On the elastic constant C13, elastic constant C44, minimum optical phonon frequency and elastic constant C12 of crystals of space group P-3m1

Each of the 17 crystals of space group P-3m1 in the table has been treated with PET-OMat-S in UPET 0.3.1, and the elastic constant C13, elastic constant C44, minimum optical phonon frequency and elastic constant C12 given there are the results of these calculations.

| crystal | C13 (GPa) | C44 (GPa) | min. optical phonon at Γ (cm⁻¹) | C12 (GPa) |
|---|---|---|---|---|
| Mn4Sn2CN | 74.1 | 44.5 | 59.5 | 105 |
| Ti4NbCrN6 | 178.2 | 157.7 | 84.9 | 157 |
| Ba3Mn4PbO12 | 45.2 | 51.6 | -147.2 | 71 |
| BaSrIn4As4 | 23.6 | 28.6 | 33.2 | 22 |
| ZnPb2Te2Se | 34.0 | 8.8 | -30.9 | 47 |
| HfTa2N3 | 261.8 | 162.3 | 89.9 | 209 |
| PtRu4 | 166.6 | 63.2 | 30.7 | 179 |
| CoPtTe2 | 81.2 | 16.9 | 48.1 | 78 |
| Hf3TiNb2N6 | 202.4 | 176.2 | 72.0 | 172 |
| VCo2Si6 | 102.4 | 102.1 | 120.8 | 125 |
| ZrNbN2 | 185.2 | 118.3 | 134.3 | 130 |
| InFe2Rh3 | 107.5 | 58.2 | 115.4 | 131 |
| Mn3Ga2InNi6 | 85.2 | 32.5 | 60.8 | 112 |
| Lu2O3 | 103.7 | 84.7 | 100.8 | 156 |
| TaNb2C3 | 207.3 | 199.7 | 94.3 | 172 |
| Co2NiPt3 | 104.7 | 0.4 | -51.7 | 177 |
| CuAg3Sn4 | 41.7 | 22.5 | 42.3 | 65 |

The table shows a general tendency for the minimum optical phonon frequency to rise with the elastic constant C44, even if individual crystals depart from it. The tendency is not without exceptions. Thus Ba3Mn4PbO12 has a higher elastic constant C44 than CoPtTe2 (51.6 GPa against 16.9 GPa), yet its minimum optical phonon frequency is lower: -147.2 cm⁻¹ compared with 48.1 cm⁻¹.

When a phonon frequency in the table is negative, it stands for an imaginary frequency. The structure in question is then not stable in this form.